## The mean nearest-neighbour distance, density of states near the Fermi level and formation energy of crystals that contain aluminium compared

For this exercise we take 14 crystals that contain aluminium and tabulate their mean nearest-neighbour distance, density of states near the Fermi level and formation energy, values that were calculated with PBEsol using VASP 6.6.1.

\begin{tabular}{lrrrr}
\hline
crystal & structure & mean nearest-neighbour distance (Å) & DOS within 0.2 eV of the Fermi level (states/eV per atom) & formation energy (eV/atom) \\
\hline
Al3InPd2 & Fmm2 & 2.630 & 0.405 & -0.49 \\
ScAl & CsCl type & 2.898 & 0.408 & -0.47 \\
AlFe2B2 & Cmmm & 1.996 & 0.505 & -0.46 \\
MgAl2AgAu2 & P-3m1 & 2.688 & 0.254 & -0.41 \\
Zr4AlIn & P-6m2 & 2.858 & 1.003 & -0.33 \\
NbAlC & P4/nmm & 2.076 & 0.432 & -0.29 \\
Al3Ru2 & P6\_3/mmc & 2.438 & 0.504 & -0.15 \\
AlInP2 & P4/mmm & 2.631 & 0.510 & -0.12 \\
Al2In2SbAs5 & R3m & 2.564 & 0.277 & -0.11 \\
AlFe3Co2 & P4/mmm & 2.426 & 0.786 & -0.10 \\
Al7Co & Pmmm & 2.632 & 0.360 & -0.10 \\
LiAl7 & P-6m2 & 2.836 & 0.378 & 0.00 \\
AlW2C & R-3m & 2.301 & 0.713 & 0.02 \\
ZnAlW2 & P4/mmm & 2.668 & 0.654 & 0.22 \\
\hline
\end{tabular}

In this set of crystals, knowing the formation energy tells us little about the density of states near the Fermi level. Of all the crystals in the table, Zr4AlIn has the highest density of states near the Fermi level, 1.003 states/eV per atom, and MgAl2AgAu2 the lowest, 0.254 states/eV per atom.